## Table of volume per atom, Young's modulus, minimum optical phonon frequency and transverse speed of sound for crystals that contain molybdenum

This entry gives volume per atom, Young's modulus, minimum optical phonon frequency and transverse speed of sound for 14 crystals that contain molybdenum. The values come from PET-OMat-S calculations in UPET 0.3.1.

```
crystal,volume per atom (Å³),Young's modulus (GPa),min. optical phonon at Γ (cm⁻¹),transverse speed of sound (km/s)
V5MoN6 (P-6m2),8.88,580,105.4,5.9
HfTi2MoC4 (P2/m),10.75,448,129.7,4.8
ZrCrMo4N6 (P3m1),10.19,440,90.5,4.6
TiCo3Rh3Mo (P4mm),12.93,319,139.7,3.5
ZrHf2MoN4 (P3m1),11.77,309,72.9,3.4
PtIrRuMo3 (Amm2),15.05,288,77.6,2.8
NbWMo2 (C2/m),16.43,256,139.0,2.9
NbMo3 (P4/mmm),16.35,241,157.2,3.1
HfTi2MoSi4 (Pm),15.22,226,138.5,3.7
TiMo3 (Cmmm),15.87,196,101.2,2.9
ZrIrMo2Si4 (Pm),15.00,193,85.6,3.0
TiCo2Mo (Cmmm),12.95,163,46.5,2.7
Li12MoTeN8 (P-4m2),10.15,159,158.4,4.7
TiNbMo2 (Imm2),16.50,137,161.9,2.4
```

Transverse speed of sound and volume per atom tend to move in opposite directions. Where the transverse speed of sound is higher, the volume per atom is mostly smaller. NbMo3 goes against this: its transverse speed of sound is higher than that of TiCo2Mo (3.1 km/s against 2.7 km/s), yet its volume per atom is larger (16.35 Å³ against 12.95 Å³). The mean transverse speed of sound is 4.7 km/s over the 4 crystals that contain nitrogen. Over the others it is 3.2 km/s. The transverse speed of sound of V5MoN6 is 5.9 km/s, the highest here. The transverse speed of sound of TiNbMo2 is 2.4 km/s, the lowest here.